**Calculated values for crystals that contain molybdenum, minimum optical phonon frequency, elastic constant C13 and volume per atom**

The following table gives calculated minimum optical phonon frequency, elastic constant C13 and volume per atom for 6 crystals that contain molybdenum. The calculations used SevenNet-l3i5+D3(BJ) and were carried out in SevenNet.

| crystal | structure | min. optical phonon at Γ (cm⁻¹) | C13 (GPa) | volume per atom (Å³) |
|---|---|---|---|---|
| MoS2 | R3m | 249.0 | 19.4 | 17.3 |
| MoS2 | P6_3/mmc | 24.5 | 16.9 | 17.4 |
| WMoSe2S2 | P-6m2 | 18.8 | 17.5 | 18.5 |
| MoTeSe | P-6m2 | 15.0 | 14.9 | 22.0 |
| Mo4SeS7 | P3m1 | 13.7 | 15.9 | 17.7 |
| W2Mo2SeS7 | P3m1 | 12.9 | 14.4 | 17.7 |

The table shows a positive tendency between minimum optical phonon frequency and elastic constant C13. A higher minimum optical phonon frequency mostly comes with a higher elastic constant C13. When MoS2 (P6_3/mmc) and WMoSe2S2 are compared, the tendency is reversed: MoS2 (P6_3/mmc) has the higher minimum optical phonon frequency, 24.5 cm⁻¹ against 18.8 cm⁻¹, yet its elastic constant C13 is lower, 16.9 GPa against 17.5 GPa. Of the crystals listed, MoS2 (R3m) has the highest minimum optical phonon frequency (249.0 cm⁻¹) and W2Mo2SeS7 has the lowest minimum optical phonon frequency (12.9 cm⁻¹).